## Table of surface energy and mean nearest-neighbour distance for films with (100) faces

Table 1 lists the surface energy and mean nearest-neighbour distance of 10 films with (100) faces. I calculated all values with PET-OMAD-S in UPET.

```json
[
  {"crystal": "BaZrS3(100)", "crystal structure": "Pnma", "film": "14.2 Å", "surface energy (J/m²)": 0.562, "mean nearest-neighbour distance (Å)": 2.5790},
  {"crystal": "LaAgSb2(100)", "crystal structure": "P4/nmm", "film": "4.4 Å", "surface energy (J/m²)": 0.762, "mean nearest-neighbour distance (Å)": 2.8740},
  {"crystal": "ScTaGa2Si2(100)", "crystal structure": "C2", "film": "8.9 Å", "surface energy (J/m²)": 1.318, "mean nearest-neighbour distance (Å)": 2.5558},
  {"crystal": "Zr2Sb(100)", "crystal structure": "I4/mmm", "film": "4.1 Å", "surface energy (J/m²)": 1.535, "mean nearest-neighbour distance (Å)": 2.8801},
  {"crystal": "TiSiGe(100)", "crystal structure": "Fdd2", "film": "3.7 Å", "surface energy (J/m²)": 1.840, "mean nearest-neighbour distance (Å)": 2.4848},
  {"crystal": "ZrHfSi2(100)", "crystal structure": "Pmn2_1", "film": "5.6 Å", "surface energy (J/m²)": 1.973, "mean nearest-neighbour distance (Å)": 2.5375},
  {"crystal": "TaNb(100)", "crystal structure": "P2_1/m", "film": "5.6 Å", "surface energy (J/m²)": 2.666, "mean nearest-neighbour distance (Å)": 2.6858},
  {"crystal": "IrSi(100)", "crystal structure": "Pnma", "film": "8.3 Å", "surface energy (J/m²)": 2.773, "mean nearest-neighbour distance (Å)": 2.3861},
  {"crystal": "ZrHfC2(100)", "crystal structure": "P4/nmm", "film": "6.6 Å", "surface energy (J/m²)": 3.435, "mean nearest-neighbour distance (Å)": 2.1584},
  {"crystal": "HfTa4C5(100)", "crystal structure": "C2/m", "film": "13.7 Å", "surface energy (J/m²)": 3.885, "mean nearest-neighbour distance (Å)": 2.1378}
]
```

As a rule, though not without exception, a crystal with a higher surface energy has a smaller mean nearest-neighbour distance here. The trend breaks down for Zr2Sb(100) relative to BaZrS3(100). Its surface energy is higher, at 1.535 J/m² against 0.562 J/m², but its mean nearest-neighbour distance is larger, at 2.8801 Å against 2.5790 Å. A further exception is found for TaNb(100) and ScTaGa2Si2(100): TaNb(100) has the higher surface energy (2.666 J/m² against 1.318 J/m²), yet its mean nearest-neighbour distance of 2.6858 Å is larger than the 2.5558 Å of ScTaGa2Si2(100). The calculated surface energy is lowest for BaZrS3(100), with 0.562 J/m², and highest for HfTa4C5(100), with 3.885 J/m². I find a mean surface energy of 3.098 J/m² for the 3 crystals that contain hafnium, and of 1.637 J/m² for the rest.